## Computed surface energy, mean nearest-neighbour distance and density of states near the Fermi level for films that contain titanium

The table below lists 9 films that contain titanium with their surface energy, mean nearest-neighbour distance and density of states near the Fermi level, all calculated with PBEsol in the unnamed code.

```
crystal,crystal structure,film,surface energy (J/m²),mean nearest-neighbour distance (Å),DOS within 0.2 eV of the Fermi level (states/eV per atom)
Hf2TiNbC4(010),C2/m,4.8 Å,3.850,2.167,0.477
TiO(100),C2/m,14.1 Å,2.499,1.970,0.478
ZrTi5N6(100),C2/m,6.4 Å,1.705,2.079,0.367
TiSe(10-10),NiAs type,8.7 Å,1.087,2.483,1.158
HfTiSi2Ge2(110),F222,4.3 Å,1.495,2.566,0.518
Ti4C3N(11-20),R-3m,4.5 Å,3.880,2.086,0.501
ZrTi3CrN5(110),I4mm,4.3 Å,1.409,2.035,0.476
Ti2TaBi(110),P4/mmm,4.9 Å,1.419,2.685,1.611
ZrTi2N2O(110),I4mm,6.6 Å,1.282,2.068,0.446
```

Of all entries, Ti2TaBi(110) has the largest mean nearest-neighbour distance (2.685 Å), while the mean nearest-neighbour distance of TiO(100) is smallest (1.970 Å). There is a tendency for the density of states near the Fermi level to be higher where the mean nearest-neighbour distance is larger. The trend breaks for ZrTi5N6(100) and TiO(100). Although ZrTi5N6(100) has the larger mean nearest-neighbour distance of the two (2.079 Å and 1.970 Å), its density of states near the Fermi level is lower, at 0.367 states/eV per atom against 0.478 states/eV per atom.